## Table of distance to the site's neighbours and change in volume per atom for point defects in crystals that contain molybdenum

The distance to the site's neighbours and change in volume per atom shown here for 11 point defects in crystals that contain molybdenum come from PBEsol calculations run in the unnamed plane-wave code.

```
crystal   crystal structure                                                              defect  mean distance to neighbours (Å)  change in volume (%)
Mo                      bcc                                                             3.12% W                           2.7138                −0.031
Co3Mo              P6_3/mmc                                                             16.7% W                           2.5184                 0.115
IrMo3              P4_2/mmc  W-doped, −1.2% biaxial strain in the (001) plane, cell of 32 atoms                           2.8561                 0.137
Mo2C                  P-31m                                          Nb-doped, cell of 27 atoms                           2.1378                 0.602
ZrMoN2                P-6m2                                           B-doped, cell of 36 atoms                           2.2810                 0.622
Mo6C5                  C2/m                                           B-doped, cell of 33 atoms                           2.1902                 0.661
Mo3Si5Ge               Fmm2                                          As-doped, cell of 27 atoms                           2.6541                 0.889
Mo3P2C                  R32                                                            16.7% Ta                           2.4027                 1.643
W2Mo3Si3               Ibam                                                            8.33% Bi                           2.7058                 3.081
MoBi6O12                R-3                                           P-doped, cell of 38 atoms                           2.5814                 3.937
WMo7N8                 Pmm2                                                             12.5% P                           2.3354                 5.679
```

Change in volume per atom shows no clear dependence on distance to the site's neighbours here. For Mo with 3.12% W, distance to the site's neighbours is 2.7138 Å and change in volume per atom is −0.031 %. For W2Mo3Si3 with 8.33% Bi, distance to the site's neighbours is nearly the same at 2.7058 Å, while change in volume per atom is clearly different at 3.081 %. Of all entries, W-doped IrMo3 has the largest distance to the site's neighbours, at 2.8561 Å, and Nb-doped Mo2C the smallest, at 2.1378 Å. The 3 crystals that contain carbon have a mean distance to the site's neighbours of 2.2436 Å, the others one of 2.5808 Å.